### Calculated maximum atomic spin moment and substitution energy for point defects in crystals that contain cobalt

The table lists maximum atomic spin moment and substitution energy for 19 point defects in crystals that contain cobalt. All values are calculated with PBE in the unnamed code.

| crystal | crystal structure | defect | max. spin moment of an atom (μB) | substitution energy (eV) |
|---|---|---|---|---|
| TiCoSi | P-62m | As-doped, cell of 27 atoms | 0.0 | 0.0 |
| LiCoO2 | R-3m | Sn-doped, +2% biaxial strain in the (0001) plane, cell of 52 atoms | 0.1 | 0.2 |
| Co3RuSi3Ge | R3 | Pt-doped, cell of 32 atoms | 0.2 | 0.3 |
| TaCo2 | cubic Laves | Pd-doped, cell of 24 atoms | 0.4 | 0.6 |
| TiNbCo4 | F-43m | Ni-doped, cell of 24 atoms | 0.5 | 0.0 |
| Co3Mo | P6_3/mmc | Fe-doped, cell of 24 atoms | 0.5 | 0.1 |
| V3Co2NiSi3 | P3m1 | Pd-doped, cell of 36 atoms | 0.5 | 0.7 |
| V2CoNiSi2 | P-4m2 | Ta-doped, cell of 24 atoms | 0.5 | 0.0 |
| Al3CoNiPt | C2/m | Pd-doped, cell of 24 atoms | 0.6 | 0.3 |
| CoSi | CsCl type | Pt-doped, cell of 32 atoms | 0.6 | 1.1 |
| AlGaFeCo | P4mm | Cd-doped, cell of 32 atoms | 0.8 | 2.0 |
| Ta4Co2N | Fd-3m | Mn-doped, cell of 28 atoms | 0.8 | 0.3 |
| CoPtSi2 | Pmc2_1 | Mn-doped, cell of 32 atoms | 1.0 | 0.6 |
| CaCoAgAs2 | I-4m2 | Pd-doped, cell of 30 atoms | 1.2 | -1.3 |
| FeCo3B2 | Fmm2 | Mn-doped, cell of 36 atoms | 2.3 | -0.2 |
| MnFe6Co | P4/mmm | Cu-doped, cell of 32 atoms | 2.4 | 0.7 |
| Fe3CoNi2 | Pmmm | Ga-doped, cell of 36 atoms | 2.6 | -0.4 |
| Mn2GaTlCo4 | R-3m | Li-doped, cell of 32 atoms | 2.8 | 0.6 |
| FeCoPd2 | Pmmm | Ga-doped, cell of 32 atoms | 3.1 | -1.0 |

Here, knowing maximum atomic spin moment says little about substitution energy. Cd-doped AlGaFeCo tops the table in substitution energy with 2.0 eV, and Pd-doped CaCoAgAs2 comes last with -1.3 eV.

The energies given are for neutral defects, where atoms are exchanged with the pure elements.